# Crystals of space group I-42d that contain tellurium: elastic constant C11, formation energy, lattice parameter a and Young's modulus

The table lists the elastic constant C11, formation energy, lattice parameter a and Young's modulus of 9 crystals of space group I-42d that contain tellurium. All values were calculated with PET-OMat-S in UPET 0.3.1.

| crystal | C11 (GPa) | formation energy (eV/atom) | a (Å) | Young's modulus (GPa) |
|---|---|---|---|---|
| MgHgTe2 | 43.4 | -0.5099 | 6.5592 | 33 |
| LiInTe2 | 28.2 | -0.6485 | 6.5473 | 23 |
| Lu2GeTe | 39.2 | -0.5763 | 6.5273 | 10 |
| GaAgTe2 | 54.7 | -0.2921 | 6.4263 | 42 |
| LiGaTe2 | 39.9 | -0.6397 | 6.4030 | 37 |
| LiAlTe2 | 39.5 | -0.7280 | 6.3996 | 35 |
| Sc2GeTe | 44.9 | -0.5241 | 6.2937 | 14 |
| Ga2SnTe | 52.0 | -0.1556 | 6.2830 | 49 |
| AlCuTe2 | 67.4 | -0.3448 | 6.0909 | 56 |

As a rule, the formation energy is higher where the elastic constant C11 is higher. The rule is not strict. An exception: AlCuTe2 has a higher elastic constant C11 than Ga2SnTe (67.4 GPa against 52.0 GPa). Its formation energy is lower all the same (-0.3448 eV/atom against -0.1556 eV/atom). Crystals that contain lithium: 3 entries, mean formation energy -0.6721 eV/atom. All others: mean formation energy -0.4005 eV/atom.